## Calculated volume per atom and density for crystals of space group R3m that contain arsenic

Below are calculated values of the volume per atom and density for 16 crystals of space group R3m that contain arsenic, obtained with PBEsol in Quantum ESPRESSO 7.5. Unlike the other columns, the mean atomic mass comes straight from the chemical formula and was not calculated.

```
crystal	volume per atom (Å³)	density (g/cm³)	mean atomic mass (u)
Hg2AsI	33.37	7.50	151
Hg2AsBr	31.31	7.37	139
Hg2AsCl	29.84	7.12	128
SbAs	25.04	6.52	98
Ga4InSb3As2	27.30	5.53	91
Ga4Sb3As	27.03	5.52	90
GaIn3As4	26.85	5.52	89
In5As4P	27.62	5.44	90
NiAsO3	11.22	5.37	36
GaIn3As3P	26.14	5.32	84
Al2BiAs	27.14	5.17	84
GaIn3As2P2	25.37	5.12	78
InBAsP	19.18	5.01	58
AlInSbAs	28.46	4.94	85
Al2Ga3SbAs4	23.98	4.74	68
Ca3AsPO8	11.99	3.77	27
```

The density tends to follow the mean atomic mass, being higher for most crystals whose mean atomic mass is higher. AlInSbAs and NiAsO3 go against this tendency: with a mean atomic mass of 85 u, AlInSbAs exceeds NiAsO3 (36 u) in this respect, yet its density, 4.94 g/cm³, is lower than that of NiAsO3, 5.37 g/cm³.

AlInSbAs has heavier atoms than NiAsO3, yet it is less dense. The reason is the volume per atom, 28.46 Å³ for AlInSbAs against 11.22 Å³ for NiAsO3, because density is the mean atomic mass divided by that volume. Each step down the group increases the density, as the series Hg2AsCl 7.12 g/cm³, Hg2AsBr 7.37 g/cm³, Hg2AsI 7.50 g/cm³ shows.